# Worked example: Young's modulus and maximum zone-centre phonon frequency without LO shift of crystals of space group C2/m

Consider the 12 crystals of space group C2/m in the table below, whose Young's modulus and maximum zone-centre phonon frequency without LO shift have been obtained from PET-OMAD-S calculations run in UPET. Only the mean atomic mass does not stem from the calculations, since the formula already determines it.

\begin{tabular}{lrrr}
\hline
crystal & Young's modulus (GPa) & max. phonon at Γ, no LO shift (cm⁻¹) & mean atomic mass (u) \\
\hline
Pb6Te5Se & 52 & 116 & 163.3 \\
Tl2SnPbTe4 & 29 & 115 & 155.6 \\
TaSb2 & 178 & 221 & 141.5 \\
Sn3Sb2Te6 & 42 & 123 & 124.1 \\
Zr4ZnPt & 100 & 221 & 104.2 \\
Hf2Ta5N7 & 328 & 638 & 97.1 \\
Zr4CuAg & 94 & 214 & 89.4 \\
SrCaCd4As4 & 73 & 190 & 87.7 \\
Hf5Nb2N7 & 366 & 606 & 84.0 \\
Zr6Al5Ga & 131 & 306 & 62.7 \\
YSc6InN8 & 333 & 636 & 36.6 \\
Al2O3 & 261 & 811 & 20.4 \\
\hline
\end{tabular}

The Young's modulus is highest for Hf5Nb2N7, at 366 GPa, and lowest for Tl2SnPbTe4, at 29 GPa. As a rule, though not without exceptions, a higher Young's modulus goes together with a higher maximum zone-centre phonon frequency without LO shift in this table. One exception is Hf5Nb2N7 compared with Al2O3. Its Young's modulus of 366 GPa exceeds the 261 GPa of Al2O3, while its maximum zone-centre phonon frequency without LO shift of 606 cm⁻¹ is lower than the 811 cm⁻¹ of Al2O3. Taking the 3 crystals that contain nitrogen as one group, we find a mean Young's modulus of 342 GPa, and for all other crystals 107 GPa.